**Density, band gap, formation energy and volume per atom of crystals that contain lanthanum**

Calculated values (PBEsol, GPAW) of the density, band gap, formation energy and volume per atom are listed for 8 crystals that contain lanthanum.

```
crystal,density (g/cm³),band gap (eV),formation energy (eV/atom),volume per atom (Å³)
La2O3 (P-3m1),6.76,3.78,-3.4571,16.006
LaSc2F9 (Cmmm),2.88,6.07,-3.9260,19.187
LaYRh2As2 (Imm2),7.87,0.00,-1.1033,20.518
La2TiZnO6 (P4/mmm),6.73,0.00,-2.9268,12.022
LaTi2BiO6 (R32),7.45,0.00,-2.7020,12.024
LaYTaNbO8 (C2),6.82,3.68,-3.2640,12.773
LaVO4 (I4_1/amd),4.70,3.00,-3.0392,14.961
La2Be3P4 (P-6m2),3.63,0.00,-0.6443,21.763
```

Band gap and formation energy mostly run opposite: a larger band gap usually means a lower formation energy. Whether each of these crystals can actually be made is not established by the calculations, and some are known only on paper.